Here we look at 14 crystals of three elements. For each one, the mean nearest-neighbour distance, elastic constant C33, elastic constant C13 and longitudinal speed of sound were computed with PET-OMAD-S, using UPET 0.3.1, and the results are collected in the table.

```
crystal,structure,mean nearest-neighbour distance (Å),C33 (GPa),C13 (GPa),longitudinal speed of sound (km/s)
ZnIn2Se4,I-4,2.502,48.1,25,3.221
VW3N4,P-6m2,2.141,625.5,254,6.269
GeSn4C3,P-4m2,2.252,145.3,78,5.012
TiAl2Ru3,P-3m1,2.585,335.5,137,6.266
HfTiC2,P4/mmm,2.231,532.5,105,7.041
AlGa5N6,P3m1,1.932,365.9,91,7.566
Mo2AsN,P-6m2,2.285,535.4,177,6.716
K2PtBr4,P4/mmm,2.703,18.6,6,2.211
NbGaC2,P6_3mc,2.017,248.2,95,6.378
HfTiGe2,R-3m,2.593,151.7,97,4.645
ZnSnSb2,I-42d,2.672,64.3,35,3.520
Pd2PtBi3,R-3c,2.812,153.2,83,3.288
Ti2WN3,I4/mmm,2.102,625.4,136,7.075
Mg4CdS5,I-4m2,2.453,68.1,50,5.454
```

For mean nearest-neighbour distance, the table runs from 1.932 Å for AlGa5N6 up to 2.812 Å for Pd2PtBi3. There is a tendency here, though not a strict law. A higher longitudinal speed of sound generally goes with a smaller mean nearest-neighbour distance.

The trend breaks for TiAl2Ru3 and GeSn4C3: TiAl2Ru3 has a higher longitudinal speed of sound (6.266 km/s, against 5.012 km/s for GeSn4C3), but the mean nearest-neighbour distance of TiAl2Ru3 is larger, at 2.585 Å against 2.252 Å. TiAl2Ru3 and NbGaC2 have nearly the same longitudinal speed of sound, 6.266 km/s and 6.378 km/s, but clearly different mean nearest-neighbour distance: 2.585 Å against 2.017 Å.